For 9 crystals of space group P2/m, the volume per atom and density were calculated with PBE using CP2K, and the results are collected in the table. The mean atomic mass in the table was not a result of the calculations but followed from the formula of each crystal. The volumes from PBE were probably slightly larger than measured ones, which made the densities slightly too low.

```
crystal        mean atomic mass (u)  volume per atom (Å³)  density (g/cm³)
CsK3Cd2Hg2Sb4                 113.6                38.361             4.92
Pb4Te2SeS                     149.4                32.189             7.71
Sn6Se5S                        94.9                27.800             5.67
AgW3                          164.8                16.378            16.71
CoNiW2Si8                      59.2                14.454             6.80
AlCu2Ag                        65.5                14.406             7.55
CoNi2WSi8                      48.7                14.151             5.72
Hf3SiO8                        57.6                11.361             8.42
HfTiRu2O8                      46.4                11.267             6.83
```

In this set, the volume per atom was largest for CsK3Cd2Hg2Sb4, with 38.361 Å³, and smallest for HfTiRu2O8, with 11.267 Å³. On the whole, the volume per atom was larger where the mean atomic mass was higher, although the tendency was not strict. AgW3 did not follow this tendency. Its mean atomic mass was higher than that of CsK3Cd2Hg2Sb4 (164.8 u against 113.6 u), yet its volume per atom was smaller, at 16.378 Å³ against 38.361 Å³.